**Mean nearest-neighbour distance and elastic constant C11 of crystals that contain tungsten**

Here you will find 8 crystals that contain tungsten, each with its mean nearest-neighbour distance and elastic constant C11 as calculated in the unnamed code at the PBEsol level. Whether all of these crystals can be made is not something these calculations show. A few of them exist only on paper.

```json
[
  {"crystal": "TaAl6W (P4/mmm)", "mean nearest-neighbour distance (Å)": 2.701, "C11 (GPa)": 219.0},
  {"crystal": "TiAlRuW (F-43m)", "mean nearest-neighbour distance (Å)": 2.678, "C11 (GPa)": 260.1},
  {"crystal": "WGe2 (I4/mmm)", "mean nearest-neighbour distance (Å)": 2.675, "C11 (GPa)": 342.6},
  {"crystal": "TiAlW (P-6m2)", "mean nearest-neighbour distance (Å)": 2.618, "C11 (GPa)": 341.2},
  {"crystal": "Al5CuRuW (P4/mmm)", "mean nearest-neighbour distance (Å)": 2.615, "C11 (GPa)": 255.8},
  {"crystal": "V3WSi2C2 (P3m1)", "mean nearest-neighbour distance (Å)": 2.162, "C11 (GPa)": 338.6},
  {"crystal": "WO (Pm-3m)", "mean nearest-neighbour distance (Å)": 2.050, "C11 (GPa)": 595.3},
  {"crystal": "Li2WPbO6 (P4/m)", "mean nearest-neighbour distance (Å)": 2.017, "C11 (GPa)": 189.8}
]
```

The largest mean nearest-neighbour distance belongs to TaAl6W, and the smallest to Li2WPbO6. The mean nearest-neighbour distance does not follow the elastic constant C11 in any clear way here.